For this table we took 10 crystals of three elements and ran SevenNet-l3i5 calculations in SevenNet to get their density, mean nearest-neighbour distance and formation energy. The mean atomic mass column came from the formulas, not from the calculations.

| crystal | density (g/cm³) | mean nearest-neighbour distance (Å) | formation energy (eV/atom) | mean atomic mass (u) |
|---|---|---|---|---|
| MgSiN2 (Pna2_1) | 3.1 | 1.8356 | -1.212 | 20.1 |
| MgTiO3 (R-3) | 3.8 | 1.9148 | -2.963 | 24.0 |
| SrCuO2 (P4/mmm) | 5.6 | 2.1382 | -1.719 | 45.8 |
| CrFeNi2 (Pmmm) | 8.5 | 2.4464 | -0.084 | 56.3 |
| ScAuO3 (C2/c) | 7.2 | 2.0402 | -1.714 | 58.0 |
| PtPbF6 (R-3m) | 7.5 | 2.0723 | -1.809 | 64.5 |
| Ge6SnC (Cm) | 5.4 | 2.2917 | 0.292 | 70.8 |
| Ga4SbAs3 (Cm) | 5.1 | 2.5148 | -0.263 | 78.2 |
| ZrTa2C3 (Immm) | 11.5 | 2.2441 | -0.739 | 81.5 |
| ZrPtSi (Pnma) | 10.5 | 2.5902 | -1.166 | 104.8 |

When we lined up formation energy against mean nearest-neighbour distance, the crystals with a higher formation energy mostly had a larger mean nearest-neighbour distance too, though not in every case. An exception we marked was MgSiN2. Its formation energy of -1.212 eV/atom was higher than the -1.809 eV/atom of PtPbF6, but its mean nearest-neighbour distance of 1.8356 Å came out smaller than the 2.0723 Å of PtPbF6. Averaged over the 3 crystals that contain oxygen, the formation energy came to -2.132 eV/atom, and over the rest to -0.712 eV/atom.